# Minimum direct gap, volume per atom and density of crystals of space group R-3m

Here we list minimum direct gap, volume per atom and density for 13 crystals of space group R-3m. The calculations used r2SCAN+rVV10 and were run in VASP. The mean atomic mass is given by the formula of each crystal. It is not a result of the calculations.

| crystal | minimum direct gap (eV) | mean atomic mass (u) | volume per atom (Å³) | density (g/cm³) |
|---|---|---|---|---|
| CdI2 | 2.6 | 122 | 36.117 | 5.61 |
| SnPbBr4 | 2.5 | 108 | 34.326 | 5.20 |
| GeBi2As2I2 | 0.3 | 128 | 30.019 | 7.07 |
| Pb4Bi2Te2S5 | 0.6 | 128 | 28.477 | 7.46 |
| As2Te2Se | 0.6 | 97 | 26.719 | 6.02 |
| Ge2Pb3Se5 | 0.3 | 116 | 25.987 | 7.42 |
| NaTlSe2 | 0.6 | 96 | 24.943 | 6.41 |
| Sc2Se3 | 2.1 | 65 | 24.250 | 4.48 |
| AlSiS | 1.9 | 29 | 21.356 | 2.26 |
| LiAsSe2 | 1.4 | 60 | 20.194 | 4.93 |
| LaOF | 4.6 | 58 | 15.742 | 6.11 |
| NaN3 | 4.8 | 16 | 13.875 | 1.95 |
| SrCa2P2O8 | 6.2 | 28 | 11.653 | 3.92 |

The table shows a trend. Where the mean atomic mass is higher, the volume per atom is mostly larger. One exception is Pb4Bi2Te2S5. It has a higher mean atomic mass than SnPbBr4 (128 u against 108 u), but its volume per atom is smaller (28.477 Å³ against 34.326 Å³). Of the crystals listed, 3 contain lead. On average their volume per atom is 29.597 Å³. The other crystals average 22.487 Å³.